The following table contains lattice parameter b, band gap and lattice parameter a for 6 crystals of space group Fmm2 that contain fluorine. The values were calculated with CP2K at the optB88-vdW level.

```
crystal     b (Å)  band gap (eV)  a (Å)
Cs2PtI3F3   11.07            0.2   9.23
Cs2PtBr3F3  10.57            1.1   9.08
Cs2PtCl3F3  10.26            1.7   8.94
Cd3Br3ClF2  11.05            2.0   8.53
Cd3BrCl3F2  11.19            2.3   8.51
Cs2PtH3F3    9.19            2.3   8.37
```

The lattice parameter a is mostly smaller where the band gap is larger.

Calculations of this kind do not show whether all of these crystals can be made. Some of them exist only on paper.